## Table of work function and mean nearest-neighbour distance for films that contain carbon

This table holds 9 films that contain carbon. For each one it gives the work function and mean nearest-neighbour distance, as calculated with r2SCAN in VASP.

```json
[
  {"crystal": "GeC5(11-20)", "crystal structure": "P3m1", "film": "4.1 Å", "work function (eV)": 5.3, "mean nearest-neighbour distance (Å)": 1.5255},
  {"crystal": "WSiC2(11-20)", "crystal structure": "R3m", "film": "7.7 Å", "work function (eV)": 4.6, "mean nearest-neighbour distance (Å)": 1.8876},
  {"crystal": "Si2GeSnC2(11-20)", "crystal structure": "P3m1", "film": "7.0 Å", "work function (eV)": 4.9, "mean nearest-neighbour distance (Å)": 1.9698},
  {"crystal": "Ta2CN(11-20)", "crystal structure": "P3m1", "film": "8.1 Å", "work function (eV)": 4.2, "mean nearest-neighbour distance (Å)": 2.0082},
  {"crystal": "TaMoC2(11-20)", "crystal structure": "P-6m2", "film": "7.4 Å", "work function (eV)": 4.2, "mean nearest-neighbour distance (Å)": 2.1105},
  {"crystal": "TaNbC(11-20)", "crystal structure": "P3m1", "film": "7.8 Å", "work function (eV)": 3.5, "mean nearest-neighbour distance (Å)": 2.1190},
  {"crystal": "TaC(001)", "crystal structure": "rock salt", "film": "6.7 Å", "work function (eV)": 3.5, "mean nearest-neighbour distance (Å)": 2.1614},
  {"crystal": "GePb2C(11-20)", "crystal structure": "R3m", "film": "6.1 Å", "work function (eV)": 3.3, "mean nearest-neighbour distance (Å)": 2.1926},
  {"crystal": "Zr2Hf3C5(001)", "crystal structure": "–", "film": "12 Å, Zr at the surface", "work function (eV)": 3.8, "mean nearest-neighbour distance (Å)": 2.2875}
]
```

The work function ranges from 3.3 eV for GePb2C(11-20) to 5.3 eV for GeC5(11-20). As a rule, the work function is smaller where the mean nearest-neighbour distance is larger. The rule does not always hold. Compare Zr2Hf3C5(001) and TaNbC(11-20): mean nearest-neighbour distance 2.2875 Å and 2.1190 Å, work function 3.8 eV and 3.5 eV. Here the crystal with the larger mean nearest-neighbour distance has the larger work function, against the trend.